# Summary of bulk modulus and shear modulus for crystals of space group P4mm

Listed are 11 crystals of space group P4mm with their bulk modulus and shear modulus, as calculated by PET-OMat-S in UPET 0.3.1.

\begin{tabular}{lrr}
\hline
crystal & bulk modulus (GPa) & shear modulus (GPa) \\
\hline
Zr2Ti2CuAg & 101.12 & 34.15 \\
TiCoNiCu & 166.97 & 51.94 \\
Cs2Li2Br3Cl & 14.19 & 5.55 \\
ScTaMnCo & 153.27 & 70.34 \\
Ba2Pd4Sb3P & 49.46 & 21.67 \\
CoRuSi2 & 198.08 & 74.98 \\
Cr2Cu2AsP & 110.95 & 56.03 \\
CoNiSi2Ge2 & 131.63 & 38.38 \\
TaNi2Si & 191.77 & 36.63 \\
Ti2Al3NiRu4 & 188.67 & 97.76 \\
MnNi4Pd2Pt & 165.04 & 74.44 \\
\hline
\end{tabular}

On the whole, the shear modulus is higher where the bulk modulus is higher, although the tendency is not strict. The tendency does not hold for TaNi2Si compared with ScTaMnCo. With bulk modulus values of 191.77 GPa and 153.27 GPa, their shear moduli are 36.63 GPa and 70.34 GPa, so the shear modulus of TaNi2Si is lower. The 5 crystals that contain nickel have a mean bulk modulus of 168.82 GPa, the others one of 104.51 GPa.